### Minimum direct gaps of crystals that contain silicon

Calculation setup: rSCAN, code Quantum ESPRESSO 7.5. The table gives minimum direct gaps for 13 crystals that contain silicon. The input structures are PBE-relaxed. The average atomic mass column is taken from the chemical formula, not computed.

```
crystal    structure  minimum direct gap (eV)  mean atomic mass (u)
RuSi           P2_13                      0.4                    65
MoSi2         P6_222                      0.6                    51
BaAlSiH         P3m1                      1.4                    48
SiC             P3m1                      3.3                    20
SiC         wurtzite                      4.4                    20
SiC      zinc blende                      5.1                    20
Si3N4         P6_3/m                      5.1                    20
SiO2          rutile                      5.7                    20
SiO2          P6_322                      6.0                    20
SiO2          Pna2_1                      6.2                    20
SiO2          P6_222                      6.2                    20
SiO2          P3_221                      6.5                    20
SiO2          P3_121                      6.5                    20
```

Sorting by minimum direct gap roughly reverses the order by mean atomic mass, with a larger minimum direct gap usually meaning a lower mean atomic mass. The 6 crystals that contain oxygen have a mean minimum direct gap of 6.2 eV, the rest a mean of 2.9 eV.